Lattice parameter a, elastic constant C13 and elastic constant C44 of crystals of space group I-42d

This brief covers 9 crystals of space group I-42d. For each, it gives lattice parameter a, elastic constant C13 and elastic constant C44. The values come from PBEsol calculations run in GPAW.

```
crystal  a (Å)  C13 (GPa)  C44 (GPa)
BeGeAs2  5.392         49      64.50
CuBTe2   5.620         61      58.17
MgGeAs2  5.974         48      36.22
GaCuTe2  5.988         45      35.47
MgSnAs2  6.084         42      30.52
GaAuTe2  6.209         47      27.46
MgCdS2   5.721         54      26.51
CdSnSb2  6.496         36      24.91
GaAgTe2  6.262         43      24.91
```

The lattice parameter a and the elastic constant C13 tend to move in opposite directions. Crystals with a larger lattice parameter a mostly have a lower elastic constant C13. CuBTe2 goes against this trend. Its lattice parameter a is larger than that of BeGeAs2, 5.620 Å against 5.392 Å. Yet its elastic constant C13 is higher, 61 GPa against 49 GPa.